Below are calculated minimum optical phonon frequency, maximum zone-centre phonon frequency without LO shift, volume per atom and band gap for 10 crystals of space group P4/nmm. The calculations used PBE and ran in GPAW 26.7.0.

```
crystal  min. optical phonon at Γ (cm⁻¹)  max. phonon at Γ, no LO shift (cm⁻¹)  volume per atom (Å³)  band gap (eV)
KLiTe                                 67                                 324.8                 30.35            2.4
NaAgTe                                31                                 135.7                 26.13            0.4
NaAuTe                               -35                                 144.1                 25.89            0.0
NaCuTe                               -26                                 156.1                 23.12            0.6
NaAlSi                               107                                 393.8                 21.01            0.0
BeInP                                 35                                 544.7                 18.10            0.0
CaClF                                124                                 325.8                 17.70            5.7
ZrSiS                                130                                 343.9                 17.08            0.0
WSiAs                                111                                 437.1                 15.70            0.0
TiCu                                 173                                 297.9                 14.48            0.0
```

Sort the crystals by minimum optical phonon frequency, and the volume per atom mostly falls as you go. KLiTe and NaCuTe go against the trend. The minimum optical phonon frequency is 67 cm⁻¹ for KLiTe and -26 cm⁻¹ for NaCuTe. But the volume per atom is 30.35 Å³ for KLiTe and 23.12 Å³ for NaCuTe, so it is larger for KLiTe. Band gaps calculated with PBE are usually smaller than measured ones. A minus sign in this table has a special meaning. It marks an imaginary phonon frequency. Such a frequency tells us the structure cannot stay stable as it is.